This table brings together 6 crystals of three elements and their densities of states near the Fermi level. The numbers come from PBE+D3(BJ) calculations run in Quantum ESPRESSO 7.5. The structures used here come from an earlier relaxation with r2SCAN. The mean atomic mass is fixed by the formula, so it is not a calculated result like the rest.

<table>
<tr><th>crystal</th><th>DOS within 0.2 eV of the Fermi level (states/eV per atom)</th><th>mean atomic mass (u)</th></tr>
<tr><td>MgCuO2 (R3m)</td><td>0.72</td><td>30.0</td></tr>
<tr><td>InCu4Bi (P-6m2)</td><td>0.32</td><td>96.3</td></tr>
<tr><td>Zn2BiBr (R-3m)</td><td>0.31</td><td>104.9</td></tr>
<tr><td>Zn2AsBr (R-3m)</td><td>0.19</td><td>71.4</td></tr>
<tr><td>Si5Ge2C3 (Imm2)</td><td>0.12</td><td>32.2</td></tr>
<tr><td>Na6ZnSn2 (C2/m)</td><td>0.10</td><td>49.0</td></tr>
</table>

We looked for a connection between the density of states near the Fermi level and the mean atomic mass in these data, but there is no clear one. Of all the crystals in the table, MgCuO2 has the highest density of states near the Fermi level at 0.72 states/eV per atom, while Na6ZnSn2 has the lowest density of states near the Fermi level at 0.10 states/eV per atom.